The table lists volume per atom and density for 12 crystals that contain lithium, calculated with PBE in VASP. The mean atomic mass is not a calculated result. It follows from the formula.

| crystal | volume per atom (Å³) | density (g/cm³) | mean atomic mass (u) |
|---|---|---|---|
| Li3B2H9 (P-3m1) | 6.0 | 1.0 | 3.7 |
| Li2Bi (cubic Laves) | 21.6 | 5.7 | 74.3 |
| Li2Hg (P-6m2) | 20.9 | 5.7 | 71.5 |
| LiPS3 (P6_3/mmc) | 19.2 | 2.3 | 26.8 |
| Li3ZrN2 (P4/mmm) | 15.9 | 2.4 | 23.3 |
| Li3F (P31m) | 14.4 | 1.1 | 10.0 |
| LiCl (P4_2/mbc) | 22.2 | 1.6 | 21.2 |
| LiAl3O (Pm-3m) | 15.8 | 2.2 | 20.8 |
| Li2Se3 (P-3m1) | 21.6 | 3.8 | 50.2 |
| Li2Y (cubic Laves) | 23.7 | 2.4 | 34.3 |
| Li4Ru (I4/m) | 14.2 | 3.0 | 25.8 |
| LiTiH3 (I4/mcm) | 8.8 | 2.2 | 11.6 |

The volume per atom of Li2Y, 23.7 Å³, is the largest in the table. That of Li3B2H9, 6.0 Å³, is the smallest. In most cases, the larger the volume per atom, the higher the mean atomic mass. LiCl and Li2Hg depart from this. The volume per atom of LiCl is larger (22.2 Å³ against 20.9 Å³), but its mean atomic mass is lower (21.2 u against 71.5 u).